Overview of mean nearest-neighbour distance, minimum optical phonon frequency and maximum zone-centre phonon frequency without LO shift in crystals of space group Pmm2

For 18 crystals of space group Pmm2, we calculated the mean nearest-neighbour distance, minimum optical phonon frequency and maximum zone-centre phonon frequency without LO shift with PET-MAD-S 1.6 in UPET 0.3.1, and the results are collected below. Unlike the other columns, the mean atomic mass comes straight from the formula rather than from the calculations.

| crystal | mean atomic mass (u) | mean nearest-neighbour distance (Å) | min. optical phonon at Γ (cm⁻¹) | max. phonon at Γ, no LO shift (cm⁻¹) |
|---|---|---|---|---|
| ZrHf2NbSi4 | 82 | 2.648 | -48.5 | 374.3 |
| Ag2AuPd | 130 | 2.832 | 60.9 | 172.5 |
| Sr2Li2AsP | 49 | 2.747 | 73.4 | 404.2 |
| TiWC2 | 64 | 2.177 | 189.3 | 624.1 |
| TaSiSnC | 85 | 2.143 | 73.5 | 827.2 |
| Cu3AsP | 59 | 2.314 | 90.4 | 363.6 |
| TiNbN2 | 42 | 2.181 | 254.5 | 622.9 |
| CuAg5Sb2 | 106 | 2.906 | 32.6 | 145.2 |
| ZrTi2TaSi4 | 60 | 2.599 | -53.6 | 401.8 |
| GaAg6Sn | 104 | 2.886 | 59.5 | 158.0 |
| TaRuP2 | 86 | 2.458 | 106.2 | 382.4 |
| NbMoCN | 54 | 2.202 | 186.6 | 664.4 |
| CsLaTeSe | 120 | 3.100 | 22.3 | 168.3 |
| Ca2Li2SbAs | 48 | 2.734 | 48.4 | 432.2 |
| Al3Ag5Sb4 | 92 | 2.869 | -50.7 | 210.5 |
| CuAgSn2 | 102 | 2.766 | 31.3 | 193.1 |
| MgGeCS | 35 | 2.103 | 146.0 | 692.0 |
| ZrHfSiGe | 93 | 2.720 | -102.1 | 336.2 |

Broadly speaking, crystals whose mean nearest-neighbour distance is larger mostly have a lower maximum zone-centre phonon frequency without LO shift. One exception is Ca2Li2SbAs against Cu3AsP: Ca2Li2SbAs has the larger mean nearest-neighbour distance (2.734 Å against 2.314 Å), yet its maximum zone-centre phonon frequency without LO shift is higher, at 432.2 cm⁻¹ compared with 363.6 cm⁻¹. Another counter-example: although Sr2Li2AsP has a larger mean nearest-neighbour distance than ZrHf2NbSi4 (2.747 Å and 2.648 Å respectively), its maximum zone-centre phonon frequency without LO shift is higher, at 404.2 cm⁻¹ compared with 374.3 cm⁻¹. CsLaTeSe has the largest mean nearest-neighbour distance in the table, at 3.100 Å, while MgGeCS has the smallest mean nearest-neighbour distance, at 2.103 Å. Where a phonon frequency in the table is negative, it is really imaginary, so the structure in question is not stable in this form.